### Results for point defects in crystals that contain oxygen: maximum atomic spin moment and gap between filled and empty levels

The following 9 point defects in crystals that contain oxygen were calculated with r2SCAN+rVV10 in the unnamed plane-wave code. The table gives their maximum atomic spin moment and gap between filled and empty levels. Before the present calculations, each structure was relaxed with r2SCAN.

```json
[
  {"crystal": "MnHO2", "crystal structure": "P2_1/c", "defect": "Cl-doped, cell of 32 atoms", "max. spin moment of an atom (μB)": 3.89, "gap between filled and empty levels (eV)": 0.000},
  {"crystal": "LiLa2FeO6", "crystal structure": "R-3", "defect": "La vacancy, cell of 39 atoms", "max. spin moment of an atom (μB)": 2.39, "gap between filled and empty levels (eV)": 0.251},
  {"crystal": "Sr2NiTeO6", "crystal structure": "I4/m", "defect": "Ca-doped, cell of 50 atoms", "max. spin moment of an atom (μB)": 1.67, "gap between filled and empty levels (eV)": 1.827},
  {"crystal": "K2NbSbO6", "crystal structure": "Pmm2", "defect": "Sb vacancy, cell of 39 atoms", "max. spin moment of an atom (μB)": 0.73, "gap between filled and empty levels (eV)": 0.000},
  {"crystal": "CuPb2TeO6", "crystal structure": "I4/m", "defect": "P-doped, cell of 50 atoms", "max. spin moment of an atom (μB)": 0.64, "gap between filled and empty levels (eV)": 0.045},
  {"crystal": "Na2NiO2", "crystal structure": "Immm", "defect": "Ni vacancy, cell of 34 atoms", "max. spin moment of an atom (μB)": 0.47, "gap between filled and empty levels (eV)": 0.017},
  {"crystal": "CaTiGeO5", "crystal structure": "C2/c", "defect": "Cl-doped, cell of 32 atoms", "max. spin moment of an atom (μB)": 0.41, "gap between filled and empty levels (eV)": 0.083},
  {"crystal": "LaYNb2O8", "crystal structure": "C2", "defect": "10% Zr", "max. spin moment of an atom (μB)": 0.24, "gap between filled and empty levels (eV)": 0.026},
  {"crystal": "Sr4SnO6", "crystal structure": "R-3c", "defect": "In-doped, cell of 44 atoms", "max. spin moment of an atom (μB)": 0.12, "gap between filled and empty levels (eV)": 0.000}
]
```

No consistent trend links the maximum atomic spin moment to the gap between filled and empty levels across these crystals.